Calculated values (AM05, SIESTA) of the density of states near the Fermi level and net spin moment per atom are listed for 15 crystals of four elements. The mean atomic mass follows directly from the formula and was not calculated.

```
crystal,DOS within 0.2 eV of the Fermi level (states/eV per atom),mean atomic mass (u),net moment per atom (μB)
Ba2NbFeO6 (P4/mmm),0.3,51.9,0.40
TaRuPb2O6 (Pmm2),0.3,79.2,0.09
K2FeCuF6 (P4/mmm),0.4,31.2,0.45
Sr2RuSnO6 (P4/mmm),0.4,49.1,0.00
Al2RuBiO6 (R3),0.4,46.0,0.10
K2FeCuH6 (P4/mmm),0.5,20.4,0.20
K2FeCuCl6 (P4/mmm),0.5,41.0,0.42
K2FeCuBr6 (P4/mmm),0.6,67.7,0.41
V2Sb2P3Cl3 (Pmm2),0.7,54.5,0.39
ZrVW2Si4 (Pm),0.7,77.8,0.05
Sr2FeWSe6 (Fm-3m),0.8,88.9,0.40
LiCuPt2O6 (R32),0.8,55.7,0.00
CaCoNiAs2 (I-4m2),0.8,61.5,0.17
Sr2FeMoSe6 (Fm-3m),0.9,80.1,0.47
CaCoNiBi2 (I-4m2),0.9,115.1,0.19
```

The density of states near the Fermi level does not follow the net spin moment per atom in any clear way. For the 7 crystals that contain iron, the net spin moment per atom averages 0.39 μB. For the remaining crystals it averages 0.12 μB.